**Ionisation energy, band gap and electron affinity of films with (001) faces**

This entry recorded the ionisation energy, band gap and electron affinity of 12 films with (001) faces. All values were calculated at the HSE06@PBE level with GPAW. The crystal structures had been relaxed beforehand with PBEsol.

```
crystal         crystal structure                     film  ionisation energy (eV)  band gap (eV)  electron affinity (eV)
Al2O3(001)                   C2/m                   21.9 Å                     7.9           4.71                     3.2
SiO2(001)                P4_12_12                   21.1 Å                     9.5           5.75                     3.7
Si(001)                   diamond         14.9 Å, H-capped                     5.2           1.59                     3.6
ZrO2(001)                  rutile                    6.5 Å                     7.7           5.93                     1.8
MgZn2O3(001)                 Immm                   18.0 Å                     7.1           2.63                     4.5
SrS(001)                rock salt                   17.9 Å                     5.3           3.48                     1.8
Na2CdSnS4(001)              I-42m                   13.1 Å                     6.9           1.59                     5.3
KF(001)                 rock salt                   15.9 Å                     7.8           7.18                     0.6
NaH(001)                rock salt                   16.8 Å                     4.9           4.10                     0.8
Ba2SnO4(001)               I4/mmm                   19.9 Å                     5.0           3.99                     1.0
Ta2SbN5(001)                    –  10 Å, Sb at the surface                     5.7           1.48                     4.2
Al2Si2O7(001)                C2/c                    8.8 Å                     8.3           6.58                     1.7
```

The electron affinity ranged from 0.6 eV for KF(001) to 5.3 eV for Na2CdSnS4(001). The table showed a tendency for crystals of larger electron affinity to have a smaller band gap. An exception was SiO2(001): its electron affinity of 3.7 eV was larger than the 1.8 eV of SrS(001), yet its band gap, 5.75 eV, was larger than that of SrS(001), 3.48 eV. ZrO2(001) and NaH(001) likewise did not follow the tendency: with 1.8 eV against 0.8 eV, ZrO2(001) had the larger electron affinity, while its band gap was larger, at 5.93 eV against 4.10 eV for NaH(001).